Calculated band gap and formation energy across crystals that contain indium

For 8 crystals that contain indium, we calculate the band gap and formation energy with r2SCAN, running the calculations in GPAW 26.7.0, and collect the results in the table below. The mean atomic mass does not come from the calculations. It follows directly from the chemical formula.

| crystal | structure | band gap (eV) | formation energy (eV/atom) | mean atomic mass (u) |
|---|---|---|---|---|
| In2Ag2Au3Si3 | Pm | 0.000 | 0.162 | 112.05 |
| AlIn3 | Cu3Au type | 0.000 | 0.139 | 92.86 |
| Ga2In2SbAs3 | Cm | 0.000 | -0.310 | 89.45 |
| GaInAs2 | Aem2 | 0.419 | -0.416 | 83.60 |
| Al5InSb4As2 | P3m1 | 0.720 | -0.344 | 73.88 |
| AlInAs2 | Pmn2_1 | 1.137 | -0.506 | 72.91 |
| AlInAs2 | Cm | 1.131 | -0.497 | 72.91 |
| In3P2N | Pm | 0.000 | -0.176 | 70.07 |

Where the band gap is larger, the formation energy tends to be lower. The trend does not hold for Al5InSb4As2 and GaInAs2. The band gap of Al5InSb4As2 (0.720 eV) exceeds that of GaInAs2 (0.419 eV), while the formation energy of Al5InSb4As2 (-0.344 eV/atom) is higher than the -0.416 eV/atom of GaInAs2. The 5 crystals that contain arsenic have a mean band gap of 0.681 eV, while the others average 0.000 eV.